# Crystals that contain strontium compared by formation energy, band gap and effective hole mass

Calculations with LDA in GPAW 26.7.0 give the formation energy, band gap and effective hole mass shown here. The set holds 13 crystals that contain strontium.

| crystal | structure | formation energy (eV/atom) | band gap (eV) | hole mass (mₑ) |
|---|---|---|---|---|
| BaSr2Zn3O6 | C2 | -2.36 | 2.3 | 2.202 |
| Na2SrGeS4 | I-42m | -1.26 | 2.3 | 1.172 |
| Sr3Ti2PbO9 | P-3m1 | -2.99 | 2.7 | 1.108 |
| Ba2SrTi3O9 | P-3m1 | -3.49 | 1.8 | 1.094 |
| Sr3Ti2SnO9 | P-3m1 | -3.21 | 2.6 | 1.076 |
| Sr2SiGeO6 | P4/mmm | -2.89 | 1.4 | 0.911 |
| Sr3CaZn2W2O12 | P1 | -2.83 | 3.0 | 0.826 |
| SrCaZnN2 | Cmcm | -0.87 | 0.9 | 0.772 |
| SrAl2C2 | P-3m1 | -0.16 | 0.4 | 0.473 |
| Sr2TaBiO6 | I4/m | -2.85 | 2.5 | 0.448 |
| BaSr3Li4P4 | C2/m | -1.02 | 1.0 | 0.238 |
| SrSnS2 | P2_1/c | -1.44 | 1.0 | 0.217 |
| SrCaMg4Sb4 | C2/m | -0.78 | 0.8 | 0.215 |

Look at band gap and formation energy side by side. A larger band gap usually comes with a lower formation energy. One exception is Sr3CaZn2W2O12 compared with Ba2SrTi3O9. The band gap of Sr3CaZn2W2O12 is larger (3.0 eV against 1.8 eV). Its formation energy, -2.83 eV/atom, is still higher than the -3.49 eV/atom of Ba2SrTi3O9. Band gap spans from 0.4 eV for SrAl2C2 to 3.0 eV for Sr3CaZn2W2O12. So Sr3CaZn2W2O12 has the largest band gap and SrAl2C2 the smallest band gap.